## Calculated elastic constant C12, Poisson's ratio and elastic constant C33 of crystals of space group P3m1

For 13 crystals of space group P3m1, the table gives the elastic constant C12, Poisson's ratio and elastic constant C33 as calculated with MACE-MPA-0 in MACE 0.3.16.

| crystal | C12 (GPa) | Poisson's ratio | C33 (GPa) |
|---|---|---|---|
| CaZnCdS3 | 35.98 | 0.428 | 85.06 |
| NbAlCO | 117.10 | 0.414 | 337.85 |
| Al3NiCuPt | 128.66 | 0.400 | 276.20 |
| InCuAg2 | 63.81 | 0.380 | 122.02 |
| Fe2CoNi | 152.61 | 0.362 | 319.18 |
| Cd2Hg2TeS3 | 34.24 | 0.351 | 72.50 |
| WMoSiC | 159.00 | 0.335 | 334.52 |
| Ga2BiAs | 32.42 | 0.325 | 78.61 |
| AlIn2P2N | 56.74 | 0.317 | 145.53 |
| GaIn2As3 | 37.18 | 0.315 | 99.23 |
| LiAlS2 | 38.10 | 0.314 | 66.40 |
| Co2NiIr | 196.49 | 0.306 | 404.11 |
| ZrHfCN | 167.00 | 0.265 | 488.81 |

The elastic constant C12 and the Poisson's ratio show no clear relation in this table.